## Calculated minimum optical phonon frequency, maximum zone-centre phonon frequency without LO shift and elastic constant C44 of crystals of space group R3m

For 8 crystals of space group R3m, the following table gives the minimum optical phonon frequency, maximum zone-centre phonon frequency without LO shift and elastic constant C44. All values were calculated with PBEsol+D3, using SIESTA 5.4.2.

<table>
<tr><th>crystal</th><th>min. optical phonon at Γ (cm⁻¹)</th><th>max. phonon at Γ, no LO shift (cm⁻¹)</th><th>C44 (GPa)</th></tr>
<tr><td>SiSnC2</td><td>170.11</td><td>822</td><td>102.47</td></tr>
<tr><td>ZnSiN2</td><td>148.79</td><td>1018</td><td>64.07</td></tr>
<tr><td>Mg2Zn3O5</td><td>55.82</td><td>651</td><td>31.08</td></tr>
<tr><td>ZnCdTe2</td><td>34.89</td><td>189</td><td>15.68</td></tr>
<tr><td>MgZnSe2</td><td>50.49</td><td>314</td><td>14.14</td></tr>
<tr><td>In2TeSe</td><td>36.74</td><td>221</td><td>13.19</td></tr>
<tr><td>Al2TeSe</td><td>54.47</td><td>459</td><td>10.77</td></tr>
<tr><td>ZnSnSe2</td><td>35.92</td><td>252</td><td>10.68</td></tr>
</table>

The highest elastic constant C44 in the table belongs to SiSnC2, at 102.47 GPa, and the lowest to ZnSnSe2, at 10.68 GPa. Crystals with a higher elastic constant C44 mostly have a higher minimum optical phonon frequency as well. Not every pair fits, however. For ZnCdTe2 and Al2TeSe the elastic constant C44 is 15.68 GPa and 10.77 GPa, and the minimum optical phonon frequency is 34.89 cm⁻¹ and 54.47 cm⁻¹, so the higher elastic constant C44 here goes with the lower minimum optical phonon frequency. If we separate the 4 crystals that contain selenium from the rest, we find a mean elastic constant C44 of 12.20 GPa for them and of 53.32 GPa for the others.